The table lists band gaps for 9 crystals of space group P3m1 that contain arsenic, calculated with PBE in FLEUR MaX-R8.1. Before the calculations, each structure was relaxed using PBEsol. The mean atomic mass is derived from the composition alone, not from the calculations.

```
crystal,band gap (eV),mean atomic mass (u)
NaAsTeSe,0.604,76.1
Ga4In2Sb4AsP,0.000,91.8
GaInAsN,0.000,68.4
AlIn2As3,0.243,80.2
Lu2AsN,0.902,109.7
MgHg2AsP,0.000,106.3
Ga2InSbAs2,0.000,87.6
Al2InAs3,0.872,65.6
AlGa2As3,0.719,65.2
```

For the remaining entries the mean band gap is 0.251 eV, against 0.611 eV for the 3 that contain aluminium. Band gap and mean atomic mass look unrelated across these entries.